The table lists the gap between filled and empty levels and defect formation energy of 9 oxygen interstitials, calculated with PBE in the unnamed plane-wave code.

| crystal | crystal structure | defect | gap between filled and empty levels (eV) | defect formation energy (eV) |
|---|---|---|---|---|
| AlGa2In3As6 | Cm | O interstitial, cell of 37 atoms | 0.022 | -1.7 |
| Zn4Te2SeS | Cm | O interstitial, cell of 33 atoms | 0.959 | -0.2 |
| MgZn3Cd2O6 | Cm | O interstitial, cell of 37 atoms | 0.707 | 0.8 |
| CuAg3I4 | P-43m | O interstitial, cell of 33 atoms | 0.909 | 0.8 |
| AlGaIn2N4 | I-4 | O interstitial, cell of 33 atoms | 0.672 | 0.9 |
| LiSiNO | Pca2_1 | O interstitial, cell of 33 atoms | 4.575 | 1.4 |
| SnSiO4 | Cmmm | O interstitial, cell of 25 atoms | 1.998 | 1.9 |
| MnCO3 | R-3c | O interstitial, cell of 41 atoms | 1.841 | 2.5 |
| HfO2 | P2_1/c | O interstitial, cell of 25 atoms | 3.637 | 7.0 |

With 4.575 eV, the O interstitial in LiSiNO showed the largest gap between filled and empty levels of all entries. At the other end, the gap between filled and empty levels of the O interstitial in AlGa2In3As6 was 0.022 eV. When the crystals were compared pairwise, the one with the larger gap between filled and empty levels usually also had the higher defect formation energy. For the O interstitial in Zn4Te2SeS and the O interstitial in AlGaIn2N4, the relation was reversed: the O interstitial in Zn4Te2SeS had the larger gap between filled and empty levels (0.959 eV, compared with 0.672 eV), yet its defect formation energy (-0.2 eV) was lower than that of the O interstitial in AlGaIn2N4 (0.9 eV). Averaged over the 5 crystals that contain oxygen, the gap between filled and empty levels was 2.552 eV, whereas the average over the rest was 0.640 eV.

Each defect was neutral, and its energy was computed for atoms exchanged with the pure elements.